# A table of minimum direct gap and elastic constant C11 for crystals that contain copper

We start with a table of 13 crystals that contain copper. Its columns show the minimum direct gap and elastic constant C11, each calculated with the unnamed code at the PBE level.

| crystal | structure | minimum direct gap (eV) | C11 (GPa) |
|---|---|---|---|
| Rb5CuSe3 | P-62m | 0.435 | 22.73 |
| Cu2O | Pn-3m | 0.475 | 124.51 |
| GaCd2CuS4 | I-42m | 0.507 | 79.36 |
| AlCuSe2 | I-42d | 0.842 | 88.07 |
| CuInS2 | P6_3/mmc | 0.952 | 69.27 |
| CuAg3I4 | P-43m | 1.095 | 34.66 |
| HfTiAlCuO6 | R3 | 1.098 | 305.74 |
| LaHf2CuO6 | P4/mmm | 1.189 | 307.99 |
| AlInCu2O4 | P-3m1 | 1.218 | 184.22 |
| LaTi2CuO6 | P4/mmm | 1.366 | 318.20 |
| ScGaCu2O4 | P-3m1 | 1.370 | 200.37 |
| Na3CuBr4 | P-43m | 1.725 | 20.87 |
| Na3CuCl4 | P-43m | 1.808 | 25.05 |

The elastic constant C11 ranges from 20.87 GPa for Na3CuBr4 up to 318.20 GPa for LaTi2CuO6. If you compare the minimum direct gap with the elastic constant C11, you will not find any clear pattern here.

Averaged over the 6 crystals that contain oxygen, the elastic constant C11 is 240.17 GPa, compared with 48.57 GPa for the remaining crystals. Although CuAg3I4 and HfTiAlCuO6 are almost level in minimum direct gap (1.095 eV against 1.098 eV), the elastic constant C11 of CuAg3I4 is 34.66 GPa and that of HfTiAlCuO6 is 305.74 GPa.